Collected here are 20 crystals of space group I4_1/amd together with their transverse speed of sound and elastic constant C13, as calculated in VASP 6.6.1 with PBEsol.

| crystal | transverse speed of sound (km/s) | C13 (GPa) |
|---|---|---|
| LiAg | 1.830 | 50.3 |
| ScInN2 | 4.181 | 138.1 |
| YTaO4 | 2.581 | 85.2 |
| HfSiO4 | 3.982 | 152.9 |
| LuVO4 | 2.946 | 92.7 |
| SrCrO4 | 2.396 | 38.9 |
| CaMoO4 | 2.713 | 46.5 |
| YScN2 | 5.117 | 94.9 |
| LuAsO4 | 3.058 | 100.5 |
| LaPO4 | 2.813 | 91.8 |
| YPO4 | 3.860 | 97.7 |
| SrCu2O2 | 2.251 | 76.2 |
| ZrSiS4 | 3.581 | 60.8 |
| ScPO4 | 4.789 | 120.1 |
| AuCl | 0.632 | 14.7 |
| ScAsO4 | 4.051 | 114.5 |
| CaWO4 | 2.253 | 47.1 |
| SiSn2 | 2.370 | 41.8 |
| AuF | 0.919 | 23.9 |
| ZrTiO4 | 3.453 | 135.8 |

Among these crystals, AuCl has the lowest elastic constant C13, 14.7 GPa, and HfSiO4 the highest, 152.9 GPa. On the whole, the elastic constant C13 is higher where the transverse speed of sound is higher, although the rule is not strict.

One exception is YScN2, which has a higher transverse speed of sound than ZrTiO4 (5.117 km/s against 3.453 km/s) but a lower elastic constant C13 (94.9 GPa against 135.8 GPa). The mean elastic constant C13 is 116.9 GPa for the 4 crystals that contain scandium and 72.3 GPa for those that do not.